Below are 15 point defects in crystals that contain silicon with their substitution energy and change in volume per atom, as calculated using UPET with PET-MAD-S 1.6.

| crystal | crystal structure | defect | substitution energy (eV) | change in volume (%) |
|---|---|---|---|---|
| BaSi2 | P4_332 | La-doped, cell of 24 atoms | -0.097 | -2.0 |
| Nb2Si3C5 | P3m1 | N-doped, cell of 40 atoms | -1.995 | -0.5 |
| ZrTiSi2Ge2 | P2 | Hf-doped, cell of 24 atoms | 0.193 | -0.5 |
| Si2Ge | P3m1 | P-doped, cell of 48 atoms | 0.256 | -0.1 |
| SrPt2Si | P6_222 | La-doped, cell of 36 atoms | -0.721 | 0.0 |
| Si2Ge3C | Cm | As-doped, cell of 36 atoms | 0.422 | 0.1 |
| Ti3VSi4 | Pmmm | Ta-doped, cell of 32 atoms | 0.756 | 0.5 |
| SiPbC2 | P3m1 | Ge-doped, cell of 48 atoms | 0.838 | 0.5 |
| Si3Ge4 | R3m | In-doped, cell of 42 atoms | 0.757 | 1.3 |
| Si3Ge2SnC2 | Pmm2 | Sb-doped, +3% biaxial strain in the (001) plane, cell of 32 atoms | 0.040 | 1.4 |
| Si2Ge3 | R3m | Sb-doped, cell of 30 atoms | 0.787 | 1.8 |
| NbSi4C5 | Imm2 | P-doped, cell of 50 atoms | 1.099 | 2.2 |
| Si3GeO8 | Cmmm | Al-doped, cell of 24 atoms | 1.245 | 2.2 |
| VSiC2 | P3m1 | In-doped, cell of 32 atoms | 3.421 | 3.1 |
| ZrCo2Si2 | I4/mmm | Sb-doped, cell of 25 atoms | 2.089 | 3.2 |

At the top of the change in volume per atom range sits Sb-doped ZrCo2Si2 with 3.2 %. At the bottom is La-doped BaSi2 with -2.0 %. Change in volume per atom and substitution energy tend to rise together here, with some exceptions. One exception: Sb-doped Si3Ge2SnC2 has the larger change in volume per atom (1.4 % against 0.1 % for As-doped Si2Ge3C), yet its substitution energy (0.040 eV) is lower than that of As-doped Si2Ge3C (0.422 eV).

Defect energies here are for neutral defects, with atoms exchanged with the pure elements.